In this section I turn to 11 crystals of space group P6_3/mmc. Their mean nearest-neighbour distance, density and formation energy, as listed below, come from calculations with PBE that I carried out in VASP. The column of mean atomic masses stands apart from the others: its values follow from the composition alone.

```
crystal,mean nearest-neighbour distance (Å),density (g/cm³),mean atomic mass (u),formation energy (eV/atom)
LaAlO3,1.980,5.2,43,-3.098
SiO2,1.615,1.9,20,-2.799
BaTiS3,2.629,4.0,56,-1.655
InBiO2,2.326,7.5,89,-0.901
RbLiTe2,3.097,3.7,87,-0.676
ScTaC2,2.256,8.8,62,-0.617
CaIn2,3.067,5.4,90,-0.444
Li9Ge4,2.594,2.9,27,-0.357
CdTe,2.850,5.7,120,-0.312
YRe2,2.826,13.6,154,-0.216
Mg3Sc,2.946,1.9,29,0.210
```

There is a tendency, though not a strict one, for the density to increase with the mean atomic mass. I note an exception in CaIn2 and ScTaC2. Although CaIn2 has a higher mean atomic mass (90 u) than ScTaC2 (62 u), its density of 5.4 g/cm³ is lower than the 8.8 g/cm³ found for ScTaC2. One might expect CaIn2, with its heavier atoms, to be denser than ScTaC2. It is not, because each atom in CaIn2 occupies 27.79 Å³, compared with 11.77 Å³ in ScTaC2, and this extra volume more than offsets the extra mass.